## Crystals of space group R3m that contain sulfur and their calculated volume per atom and formation energy

Calculated values of the volume per atom and formation energy for 9 crystals of space group R3m that contain sulfur are summarized below. The calculations used PET-MAD-S 1.6 as implemented in UPET 0.3.1. The mean atomic mass is given for reference and follows from the formula, not from the calculations.

| crystal | mean atomic mass (u) | volume per atom (Å³) | formation energy (eV/atom) |
|---|---|---|---|
| MgZn3PbS5 | 58.8 | 22.6 | -1.00 |
| Cd5Se2S3 | 81.6 | 26.7 | -0.80 |
| Cd5SeS4 | 76.9 | 26.0 | -0.81 |
| Zn5Se2S3 | 58.1 | 20.8 | -0.95 |
| Mg5Se2S3 | 37.6 | 24.1 | -1.59 |
| GaCuS2 | 49.3 | 17.2 | -0.55 |
| Hg5Se2S3 | 125.7 | 27.6 | -0.23 |
| NaAlSeS | 40.3 | 25.6 | -1.14 |
| SrSnS3 | 60.5 | 24.2 | -0.91 |

The values of the volume per atom span a range between GaCuS2, at 17.2 Å³, and Hg5Se2S3, at 27.6 Å³. A higher mean atomic mass is mostly accompanied by a larger volume per atom in this set, though not in every case. Compared with NaAlSeS, MgZn3PbS5 has a higher mean atomic mass (58.8 u versus 40.3 u) but a volume per atom that is smaller (22.6 Å³ versus 25.6 Å³), contrary to the general tendency. A further exception is found for Zn5Se2S3 and Mg5Se2S3: Zn5Se2S3 has the higher mean atomic mass (58.1 u against 37.6 u), yet its volume per atom of 20.8 Å³ is smaller than the value of 24.1 Å³ for Mg5Se2S3. Taking only the 6 crystals that contain selenium, the mean volume per atom comes to 25.1 Å³. Over all other entries it is 21.3 Å³.